We take 11 crystals of space group Pmmm and compare their formation energy and net spin moment per atom, calculated with PBEsol using GPAW.

```
crystal,formation energy (eV/atom),net moment per atom (μB)
MnZnTe2,-0.05,0.000
SrMnCO2,-1.00,0.000
ZnFeTe2,0.08,0.000
Ta2NbVS8,-0.92,0.076
Ta2NbVSe8,-0.61,0.092
TiNb2VO8,-2.67,0.162
AlRhRu,0.24,0.175
Ta2NbVO8,-2.60,0.195
Nb2VWO8,-2.38,0.210
HfV3O8,-2.56,0.250
Fe2Co3Ni3,-0.04,1.477
```

Moving down the group, the net spin moment per atom changes direction along the way: Ta2NbVO8 0.195 μB, Ta2NbVS8 0.076 μB, Ta2NbVSe8 0.092 μB. Knowing the formation energy here tells you little about the net spin moment per atom.